Calculated net spin moment per atom, volume per atom and density for crystals that contain lutetium

With PBEsol in VASP, we calculate the net spin moment per atom, volume per atom and density of 10 crystals that contain lutetium and list them below.

| crystal | net moment per atom (μB) | volume per atom (Å³) | density (g/cm³) |
|---|---|---|---|
| LuMn6Sn6 (P6/mmm) | 0.976 | 16.8 | 9.233 |
| LuFe2 (cubic Laves) | 0.945 | 14.4 | 11.051 |
| Lu2MnS4 (spinel) | 0.714 | 22.2 | 5.705 |
| CaLu2FeO6 (R-3) | 0.200 | 11.9 | 7.531 |
| LuMn2 (cubic Laves) | 0.172 | 14.4 | 10.987 |
| CeLu2H9 (P-3m1) | 0.086 | 8.2 | 8.474 |
| SmLuCl6 (P-6) | 0.625 | 23.1 | 4.835 |
| NdLu2YO6 (R32) | 0.300 | 13.7 | 8.225 |
| Ce2LuYO6 (P3m1) | 0.200 | 13.8 | 7.687 |
| LuTiSi2O7 (C2/c) | 0.091 | 11.8 | 5.023 |

Crystals with a larger volume per atom mostly have a larger net spin moment per atom as well. The tendency fails for LuMn2 against NdLu2YO6: the volume per atom of LuMn2 is larger (14.4 Å³ versus 13.7 Å³), and still its net spin moment per atom is smaller (0.172 μB versus 0.300 μB). The 4 crystals that contain oxygen have a mean net spin moment per atom of 0.198 μB, while the others average 0.586 μB.